Calculations with SIESTA 5.4.2 at the WC level furnish the maximum gap near the Fermi level and maximum atomic spin moment of the 10 point defects in crystals that contain aluminium collected in the following table. All structures had been relaxed beforehand at the r2SCAN level.

```
crystal	crystal structure	defect	max. gap near the Fermi level (eV)	max. spin moment of an atom (μB)
LaAlO3	R-3c	Ti-doped, cell of 40 atoms	2.53	0.92
ScAl3O6	R3	8.33% N	3.32	0.73
Al4AsP3	Pm	Al-on-P antisite (site 1 of 3), cell of 32 atoms	0.72	0.58
ScAlO3	R32	Al vacancy, cell of 39 atoms	4.04	0.57
Al3GaO6	Cm	N-doped, cell of 40 atoms	3.00	0.57
GaAlN2	Cm	C-doped, cell of 24 atoms	2.24	0.52
AlCuO2	P6_3/mmc	P-doped, cell of 32 atoms	1.11	0.42
LaYAl2O6	Imm2	Y vacancy, cell of 39 atoms	4.09	0.37
Sc4AlN5	I4/m	Sc vacancy, cell of 29 atoms	0.58	0.30
Al2O3	R3m	Zn-doped, cell of 35 atoms	4.11	0.11
```

One looks in vain here for a systematic link between the maximum gap near the Fermi level and the maximum atomic spin moment.